Let us work through a set of 6 point defects in crystals that contain tantalum. Their change in volume per atom and density of states near the Fermi level were calculated with GPAW at the WC level and are listed below.

```
crystal     crystal structure    defect  change in volume (%)  DOS within 0.4 eV of the Fermi level (states/eV per atom)
TaWMo2P4                 Pmm2     25% B                -5.251                                                        0.4
Ta2NbN3                 P-62c     25% V                -2.953                                                        0.2
ScTaMo4                 F-43m     25% W                 0.574                                                        0.5
TiTaSi2Ge2                 C2    25% In                 5.245                                                        0.3
TiTa3W2N6                P3m1   16.7% P                 6.313                                                        0.4
TaWO4                    Cmmm  12.5% Br                16.807                                                        0.4
```

Reading down the change in volume per atom column, TaWO4 with 12.5% Br has the largest value at 16.807 %, and TaWMo2P4 with 25% B has the smallest at -5.251 %. If we sort the crystals by density of states near the Fermi level, the change in volume per atom values come out in no recognisable order.